This section collects maximum atomic spin moments for 17 crystals that contain nickel. The values are results of HSE06 calculations carried out with VASP 6.6.1. Before these calculations, all structures were relaxed with r2SCAN. Note on the table: the mean atomic mass follows from the formula and is not an output of the calculations.

```
crystal        structure  mean atomic mass (u)  max. spin moment of an atom (μB)
ZnFe4NiO8            R3m                    34                              4.23
Mg4ZnNi3O8         P-6m2                    29                              0.16
Mg2ZnNiO4             Pm                    30                              1.74
NiWPb2O6           Fm-3m                    75                              1.75
NiAuF6               R-3                    46                              1.71
NiF2            P4_2/mnm                    32                              1.78
Mg4Zn2CoNiF16        P-1                    27                              2.78
CaNi4O8             R-3m                    31                              1.70
MgNi2O4           spinel                    29                              1.17
Ti2FeNiO6             R3                    31                              3.68
SrNi2O3             Cmmm                    42                              0.00
CsRbNi2Cl6         P-6m2                    55                              1.65
TiNiO3               R-3                    31                              1.71
Ni4WMo3O16            C2                    40                              1.72
ZrNiO3               R-3                    40                              1.73
SrNi3O4           P4/mmm                    41                              0.00
Sr2NiSeO6           I4/m                    41                              1.75
```

A similar maximum atomic spin moment does not imply a similar mean atomic mass here. For Mg2ZnNiO4 the maximum atomic spin moment is 1.74 μB and the mean atomic mass 30 u, for NiWPb2O6 the maximum atomic spin moment is 1.75 μB and the mean atomic mass 75 u. No clear connection between the maximum atomic spin moment and the mean atomic mass can be seen in these data. Among the entries, 3 contain strontium. Their mean maximum atomic spin moment is 0.58 μB, compared with 1.97 μB for the rest.

The results here do not indicate whether every crystal listed can be made. Several may exist only on paper.